### The change in volume per atom and distance to the site's neighbours of hafnium-doped crystals

Calculations with PET-OMAD-S in UPET 0.3.1 gave the change in volume per atom and distance to the site's neighbours of 11 hafnium-doped crystals. These values are collected in the table.

<table>
<tr><th>crystal</th><th>crystal structure</th><th>defect</th><th>change in volume (%)</th><th>mean distance to neighbours (Å)</th></tr>
<tr><td>VCoSi</td><td>I-4m2</td><td>Hf-doped, −1% biaxial strain in the (001) plane, cell of 24 atoms</td><td>1.6</td><td>2.41</td></tr>
<tr><td>WC</td><td>WC type</td><td>Hf-doped, cell of 36 atoms</td><td>1.1</td><td>2.26</td></tr>
<tr><td>Ti3Co2NiSi3</td><td>Amm2</td><td>Hf-doped, cell of 36 atoms</td><td>1.0</td><td>2.84</td></tr>
<tr><td>ScTaO4</td><td>Pnc2</td><td>Hf-doped, cell of 24 atoms</td><td>0.5</td><td>2.08</td></tr>
<tr><td>TaNbN2</td><td>P-6</td><td>Hf-doped, cell of 36 atoms</td><td>0.4</td><td>2.08</td></tr>
<tr><td>ZrTe</td><td>WC type</td><td>Hf-doped, cell of 36 atoms</td><td>−0.2</td><td>2.88</td></tr>
<tr><td>ZrNi2</td><td>cubic Laves</td><td>Hf-doped, cell of 24 atoms</td><td>−0.2</td><td>2.87</td></tr>
<tr><td>ZrRuAs</td><td>P-62m</td><td>Hf-doped, cell of 27 atoms</td><td>−0.2</td><td>3.04</td></tr>
<tr><td>ZrAl3</td><td>I4/mmm</td><td>Hf-doped, cell of 32 atoms</td><td>−0.2</td><td>2.88</td></tr>
<tr><td>YSi2</td><td>P6/mmm</td><td>Hf-doped, cell of 36 atoms</td><td>−1.4</td><td>2.98</td></tr>
<tr><td>LaHg</td><td>CsCl type</td><td>Hf-doped, cell of 32 atoms</td><td>−1.9</td><td>3.09</td></tr>
</table>

In change in volume per atom, Hf-doped VCoSi leads the table with 1.6 %. Hf-doped LaHg comes last with −1.9 %. In most pairs of crystals, the one with the larger distance to the site's neighbours has the smaller change in volume per atom. Hf-doped VCoSi and Hf-doped ScTaO4 break the tendency. With 2.41 Å, the distance to the site's neighbours of Hf-doped VCoSi is larger than the 2.08 Å of Hf-doped ScTaO4. Its change in volume per atom, 1.6 %, is larger than the 0.5 % of Hf-doped ScTaO4.